The entries in the table are the net spin moment per atom and formation energy of 10 crystals of two elements, computed with PBE in VASP. The mean atomic mass is simply obtained from the formula, whereas the other values come from the calculations.

| crystal | structure | net moment per atom (μB) | mean atomic mass (u) | formation energy (eV/atom) |
|---|---|---|---|---|
| Ag3Ir | Pnnm | 0.134 | 129.0 | 0.2919 |
| NiIr | Imma | 0.128 | 125.5 | 0.0524 |
| CrSn2 | P6_422 | 1.059 | 96.5 | 0.3617 |
| CoAg | P-3m1 | 0.836 | 83.4 | 0.2541 |
| LaNi5 | P6/mmm | 0.231 | 72.1 | −0.2860 |
| CrGa4 | C2/m | 0.000 | 66.2 | 0.0722 |
| FeNi5 | P-3m1 | 0.947 | 58.2 | −0.0057 |
| Fe3Co7 | P3m1 | 1.840 | 58.0 | 0.0598 |
| EuAl4 | I4/mmm | 1.390 | 52.0 | −0.3003 |
| AlNi3 | P-3m1 | 0.000 | 50.8 | −0.1602 |

Between the net spin moment per atom and the mean atomic mass there is no clear relation in this table.